**Computed density and volume per atom of crystals that contain manganese**

For 10 crystals that contain manganese we calculated the density and volume per atom with SevenNet-l3i5 in SevenNet 0.13.0, and the table collects the results. Unlike the other columns, the mean atomic mass is fixed by the formula alone.

```
crystal                density (g/cm³)  mean atomic mass (u)  volume per atom (Å³)
LaYMn2O6 (P-3m1)                 5.221                 43.37                  13.8
MnZnO2 (P3m1)                    4.775                 38.08                  13.2
MnAgSi (half-Heusler)            5.845                 63.63                  18.1
Mn2NiO3 (P-3m1)                  5.574                 36.09                  10.8
MnPtTe2 (P-3m1)                  9.312                126.30                  22.5
MnRu5Sn6 (C2/m)                  8.906                106.05                  19.8
LaMnSi2 (Cmcm)                   5.590                 62.50                  18.6
MnO2 (rutile)                    4.945                 28.98                   9.7
MnCoNiPt (Pmm2)                 12.037                 91.91                  12.7
MnS (NiAs type)                  4.299                 43.50                  16.8
```

If you scan the volume per atom column, the top value belongs to MnPtTe2 with 22.5 Å³ and the bottom value to MnO2 with 9.7 Å³. Roughly speaking, the crystals that have the larger volume per atom are also the ones with the higher mean atomic mass, though there are exceptions. Not every pair fits. For MnS the volume per atom is 16.8 Å³ and for MnCoNiPt it is 12.7 Å³, so MnS is ahead there. Its mean atomic mass, however, is lower: 43.50 u for MnS, 91.91 u for MnCoNiPt. A quick split helps here: the 4 crystals that contain oxygen come to 11.9 Å³ in mean volume per atom, the others to 18.1 Å³.